**Table of elastic constant C12 and shear modulus for crystals of four elements**

Listed below are 12 crystals of four elements together with their elastic constant C12 and shear modulus, as obtained from calculations with MACE-MPA-0 in MACE.

```
crystal     structure  C12 (GPa)  shear modulus (GPa)
YSc3AlN5          R3m        114                  132
Al3GaInN5         R3m        107                   91
Hf2Ta3V2C7        R3m        171                  206
MgHfAl2O6          R3        140                   93
MgZnCdTe3        P3m1         28                   14
Fe3Co3PtW       P-4m2        180                   79
Hf2Ti2CN        I-4m2        127                   92
MgZn2CdSe4       P3m1         38                   19
TiTaCo9Mo        P4mm        167                  113
CaZrSO2        P4/mmm         70                   41
Ga4CdSnO8       F-43m        111                   20
Hg3TeSeS         P3m1         29                   14
```

As a rule, though not without exceptions, a higher elastic constant C12 is accompanied by a higher shear modulus. A counterexample is provided by Fe3Co3PtW and YSc3AlN5. The former has the higher elastic constant C12, 180 GPa as opposed to 114 GPa, but the lower shear modulus, 79 GPa as opposed to 132 GPa.